## Poisson's ratio, elastic constant C44 and elastic constant C11 of crystals that contain scandium: calculated values

Listed below are 13 crystals that contain scandium with their Poisson's ratio, elastic constant C44 and elastic constant C11, calculated in the chgnet package at the CHGNet 0.3.0 level.

```
crystal	structure	Poisson's ratio	C44 (GPa)	C11 (GPa)
ScN	rock salt	0.3273	79	240.6
Sr2ScVO6	I4/m	0.2937	70	225.9
La2ScFeO6	P4/mmm	0.3234	54	256.0
ScFeBi2O6	R3	0.3034	38	160.0
Sc2TiBiO6	R3	0.3739	37	182.0
ScIn3N4	R3m	0.3934	19	150.9
Mg3Sc	Cu3Au type	0.4008	17	52.9
ScAl2	cubic Laves	0.4186	15	83.0
K2NaScF6	Fm-3m	0.3078	14	65.2
ScAg	CsCl type	0.4578	12	65.4
MgSc	CsCl type	0.3949	11	36.9
ScNiBi	half-Heusler	0.4290	11	114.5
ScNiSb	half-Heusler	0.4522	7	85.3
```

Across the table, the elastic constant C44 mostly increases with the elastic constant C11. Compared with Mg3Sc, ScNiBi has a higher elastic constant C11 (114.5 GPa against 52.9 GPa) but an elastic constant C44 that is lower (11 GPa against 17 GPa). This pair runs against the tendency.

The comparison of ScNiSb with K2NaScF6 gives a further exception. Although the elastic constant C11 of ScNiSb is higher (85.3 GPa against 65.2 GPa), its elastic constant C44 is lower than that of K2NaScF6 (7 GPa against 14 GPa). The mean elastic constant C11 is 206.0 GPa among the 4 crystals that contain oxygen and 99.4 GPa among the others.

Not all of these crystals are necessarily possible to make. Calculations of this type cannot decide that, and some exist only on paper.